Minimum direct gap, bulk modulus, mean nearest-neighbour distance and density of crystals of three elements

The table lists 12 crystals of three elements with their minimum direct gap, bulk modulus, mean nearest-neighbour distance and density. All values come from PW91 calculations run in VASP.

| crystal | structure | minimum direct gap (eV) | bulk modulus (GPa) | mean nearest-neighbour distance (Å) | density (g/cm³) |
|---|---|---|---|---|---|
| Na3LiBr4 | P-43m | 4.29 | 15 | 2.689 | 2.466 |
| AlB2N3 | I-4m2 | 3.62 | 292 | 1.654 | 3.395 |
| SiGeO4 | Cmmm | 2.59 | 247 | 1.825 | 5.111 |
| KCdCl3 | cubic perovskite | 2.40 | 31 | 2.845 | 2.951 |
| RbCdCl3 | cubic perovskite | 2.30 | 31 | 2.858 | 3.434 |
| CsCdCl3 | cubic perovskite | 2.12 | 30 | 2.881 | 3.877 |
| TiNiSn | half-Heusler | 1.13 | 125 | 2.578 | 7.093 |
| Na3AuO | Pm-3m | 1.04 | 32 | 2.498 | 4.765 |
| AlB2As3 | I-4m2 | 0.70 | 101 | 2.184 | 4.474 |
| AlGa2As3 | I-4m2 | 0.63 | 64 | 2.483 | 4.577 |
| GeSnO4 | Cmmm | 0.61 | 198 | 1.957 | 6.308 |
| Si6GeSn | R3m | 0.25 | 75 | 2.424 | 3.311 |

The bulk modulus and the mean nearest-neighbour distance tend to go opposite ways. A higher bulk modulus usually comes with a smaller mean nearest-neighbour distance. There can be exceptions. RbCdCl3 and Na3LiBr4 break the pattern. The bulk modulus of RbCdCl3 is higher: 31 GPa against 15 GPa. But its mean nearest-neighbour distance is larger: 2.858 Å against 2.689 Å.

Group the crystals. The 3 that contain cadmium have a mean bulk modulus of 31 GPa. The remaining ones have a mean of 128 GPa. AlB2N3 has the highest bulk modulus here, 292 GPa. Na3LiBr4 has the lowest, 15 GPa.